Crystals that contain manganese: density of states near the Fermi level, maximum zone-centre phonon frequency without LO shift and maximum atomic spin moment

Here we have 11 crystals that contain manganese, and the table gives their density of states near the Fermi level, maximum zone-centre phonon frequency without LO shift and maximum atomic spin moment as we calculate them with PBE in VASP.

```
crystal      structure  DOS within 0.2 eV of the Fermi level (states/eV per atom)  max. phonon at Γ, no LO shift (cm⁻¹)  max. spin moment of an atom (μB)
MnTe         rock salt                                                      0.644                                139.30                             4.147
MnPdSb    half-Heusler                                                      0.308                                182.66                             3.925
MnHgSi    half-Heusler                                                      0.503                                194.32                             4.064
MnPt3       Cu3Au type                                                      0.811                                197.67                             3.807
MnGaFePt         F-43m                                                      0.735                                223.43                             3.054
MnNi2P         Heusler                                                      0.609                                238.58                             3.444
MnGaCo2        Heusler                                                      0.588                                257.01                             2.743
MnNi3       Cu3Au type                                                      1.013                                282.03                             3.259
Mn2CoNi         P4/mmm                                                      0.729                                283.06                             3.286
MnAlInCu          P4mm                                                      0.429                                285.04                             2.733
MnAl2Ag         P4/mmm                                                      0.456                                312.78                             2.094
```

If we compare any two crystals, the one with the larger maximum atomic spin moment most often has the lower maximum zone-centre phonon frequency without LO shift. Compare Mn2CoNi with MnGaFePt. With 3.286 μB against 3.054 μB, Mn2CoNi has the larger maximum atomic spin moment, yet its maximum zone-centre phonon frequency without LO shift of 283.06 cm⁻¹ comes out higher than the 223.43 cm⁻¹ we find for MnGaFePt. If we scan the maximum zone-centre phonon frequency without LO shift column, MnAl2Ag comes out on top and MnTe ends up at the bottom.